I computed the isotopically pure lattice thermal conductivity at 300 K and mean nearest-neighbour distance for 7 crystals of space group R-3m with r2SCAN, using VASP 6.6.1, and collect the results in the following table.

| crystal | lattice thermal conductivity at 300 K, single isotopes (W/(m K)) | mean nearest-neighbour distance (Å) |
|---|---|---|
| KBiTe2 | 1.6 | 3.263 |
| CsLaSe2 | 2.1 | 3.198 |
| CsScSe2 | 2.8 | 2.957 |
| Mg3Cd2O5 | 8.8 | 2.170 |
| CsYSe2 | 2.8 | 3.074 |
| MgO | 23.1 | 2.098 |
| Mg2SeS | 5.7 | 2.648 |

The isotopically pure lattice thermal conductivity at 300 K ranges from 1.6 W/(m K) for KBiTe2 up to 23.1 W/(m K) for MgO. Crystals with a larger mean nearest-neighbour distance mostly have a lower isotopically pure lattice thermal conductivity at 300 K.